Crystals of space group Pm that contain tin compared by density of states near the Fermi level, band gap, lattice parameter b and mean nearest-neighbour distance

This table covers 7 crystals of space group Pm that contain tin. The density of states near the Fermi level, band gap, lattice parameter b and mean nearest-neighbour distance shown for each were calculated with r2SCAN+rVV10, with VASP as the code.

| crystal | DOS within 0.2 eV of the Fermi level (states/eV per atom) | band gap (eV) | b (Å) | mean nearest-neighbour distance (Å) |
|---|---|---|---|---|
| Ag2PdSn | 0.3 | 0.0 | 4.71 | 2.822 |
| CdSnTeSe | 0.2 | 0.0 | 4.26 | 2.880 |
| HfSnTe2Se2 | 0.2 | 0.0 | 3.83 | 2.733 |
| TiSnSeS3 | 0.1 | 0.0 | 3.57 | 2.498 |
| ReSnTe2Se2 | 0.4 | 0.0 | 3.51 | 2.606 |
| MoSnSe2S2 | 0.3 | 0.0 | 3.44 | 2.482 |
| MoSnSeS3 | 0.3 | 0.0 | 3.40 | 2.468 |

The lattice parameter b and the mean nearest-neighbour distance mostly move together here. A crystal with a larger lattice parameter b usually also has a larger mean nearest-neighbour distance. One exception is Ag2PdSn compared with CdSnTeSe: Ag2PdSn has the larger lattice parameter b of the two (4.71 Å against 4.26 Å), yet its mean nearest-neighbour distance is smaller (2.822 Å against 2.880 Å). The 3 crystals that contain sulfur have a mean lattice parameter b of 3.47 Å, compared with 4.08 Å for the others.